Using ABINIT with PBEsol, the density of states near the Fermi level and Fermi velocity were calculated for 16 crystals of three elements. The table below shows what came out. The atomic positions and cell shapes come from an earlier relaxation with PBE. Unlike the other columns, the mean atomic mass needs no calculation of this kind. We can work it out from the formula alone.

```
crystal            mean atomic mass (u)  DOS within 0.2 eV of the Fermi level (states/eV per atom)  mean Fermi velocity (×10⁵ m/s)
FeNiB2 (Amm2)                        34                                                      0.423                             3.2
MgCuS2 (P-4m2)                       38                                                      0.801                             2.5
TiAlRu2 (Heusler)                    69                                                      0.905                             3.3
ZrAlC2 (P4/mmm)                      36                                                      0.608                             4.4
TiNbB2 (P4/mmm)                      41                                                      0.358                             6.6
ZnCuS2 (P-4m2)                       48                                                      0.676                             3.3
TaVC2 (P-6m2)                        64                                                      0.569                             4.5
CuBiS2 (P4/mmm)                      84                                                      0.335                             3.3
Nb2CN (Imm2)                         53                                                      0.517                             3.4
ZnSnTe2 (P4/mmm)                    110                                                      0.600                             7.1
NiRuBi2 (P-3m1)                     144                                                      0.723                             4.8
VWC2 (P-6m2)                         65                                                      0.524                             4.6
InBiN2 (P4/mmm)                      88                                                      0.204                             6.8
CdCuS2 (P-4m2)                       60                                                      0.791                             3.0
ZnSnSe2 (P4/mmm)                     86                                                      0.499                             5.6
TiMoN2 (P-6m2)                       43                                                      0.337                             2.0
```

In this table, the Fermi velocity and the density of states near the Fermi level do not seem to be related in any clear way. We can split the table into two groups. The 3 crystals that contain nitrogen have an average density of states near the Fermi level of 0.353 states/eV per atom, and the other crystals average 0.601 states/eV per atom.